Listed here are 10 crystals that contain iodine together with their band gaps, as calculated in Quantum ESPRESSO 7.5 at the PBE level. The mean atomic mass is not a calculated result but follows directly from the formula. Measured band gaps are generally larger than those obtained with PBE.

```
crystal              band gap (eV)  mean atomic mass (u)
CaCdI2F2 (R-3m)               2.58                 74.05
CaHgI2F2 (R-3m)               2.27                 88.74
Cs2SnI3Br3 (Fmm2)             0.57                111.66
Mn2PI (R-3m)                  0.45                 66.94
RbKSn2I6 (P4/mmm)             0.44                112.34
Cs2SnI4Br2 (I4/mmm)           0.41                116.88
Cd2SbI (R-3m)                 0.00                118.37
K2TlAuI6 (P4/mmm)             0.00                124.09
NaPb2Se6I (Fm-3m)             0.00                103.81
PdPtSbI (P3m1)                0.00                137.54
```

On the whole, the mean atomic mass tends to be lower where the band gap is larger. Cs2SnI4Br2 does not follow this pattern: its band gap is larger than that of NaPb2Se6I (0.41 eV against 0.00 eV), yet its mean atomic mass is higher (116.88 u against 103.81 u). Another exception is CaHgI2F2, whose band gap of 2.27 eV is larger than the 0.45 eV of Mn2PI, while its mean atomic mass of 88.74 u is nonetheless higher than that of Mn2PI, which is 66.94 u.